**Crystals that contain antimony: volume per atom and minimum optical phonon frequency**

Below are 13 crystals that contain antimony with their volume per atom and minimum optical phonon frequency. Each value was computed in the unnamed plane-wave code at the r2SCAN+rVV10 level.

| crystal | volume per atom (Å³) | min. optical phonon at Γ (cm⁻¹) |
|---|---|---|
| AlIn2Sb3 (P3m1) | 32.7 | 31.4 |
| SnSb2Te4 (R-3m) | 32.6 | 33.4 |
| SnSbBr (P3m1) | 32.2 | -27.6 |
| Bi3SbTe3Se3 (Pm) | 31.4 | 35.0 |
| GaIn2Sb2As (P3m1) | 30.4 | 34.7 |
| In3SbTe3Se3 (Pm) | 28.6 | 34.2 |
| PbSbS2Br (C2/m) | 28.2 | 15.8 |
| Sc3SbTe3Se3 (Pm) | 28.0 | 55.1 |
| Sb2Se3 (Pnma) | 27.8 | 17.9 |
| SbAs3Te3Se3 (Pm) | 27.4 | -38.6 |
| GeSb2Te2S2 (R3m) | 27.0 | 37.6 |
| AlGaSbAs (R3m) | 25.6 | 58.6 |
| ScPb2SbO6 (P4/mmm) | 13.3 | -131.4 |

Top of the range in minimum optical phonon frequency: AlGaSbAs, 58.6 cm⁻¹. Bottom: ScPb2SbO6, -131.4 cm⁻¹. Plotted against the volume per atom, the minimum optical phonon frequency shows no clear pattern. The volume per atom hardly separates SbAs3Te3Se3 (27.4 Å³) from GeSb2Te2S2 (27.0 Å³). The minimum optical phonon frequency does, at -38.6 cm⁻¹ and 37.6 cm⁻¹.

In this table, imaginary frequencies are written as negative numbers. A structure with an imaginary frequency is not stable in this form.